# Minimum direct gaps across crystals of space group I-42d

The following table covers 10 crystals of space group I-42d and gives their minimum direct gaps as calculated with HSE03 in VASP. The crystal structures come from an earlier relaxation with PBEsol. The mean atomic mass does not come from the calculations. It follows directly from the formula.

| crystal | mean atomic mass (u) | minimum direct gap (eV) |
|---|---|---|
| SiO2 | 20 | 7.360 |
| SiS2 | 31 | 3.901 |
| TiS2 | 37 | 2.455 |
| ZnSiAs2 | 61 | 1.609 |
| GaAlAs2 | 62 | 1.935 |
| SiSe2 | 62 | 3.079 |
| AlCuSe2 | 62 | 2.060 |
| ZnGeAs2 | 72 | 0.907 |
| GaInAs2 | 84 | 0.689 |
| ZnSnSb2 | 107 | 0.428 |

SiO2 tops the table in minimum direct gap with 7.360 eV. ZnSnSb2 sits at the bottom with 0.428 eV. In general, where the mean atomic mass is higher, the minimum direct gap is smaller. Compare SiSe2 and ZnSiAs2. The mean atomic mass of SiSe2 is higher, 62 u against 61 u, yet its minimum direct gap of 3.079 eV is larger than the 1.609 eV of ZnSiAs2.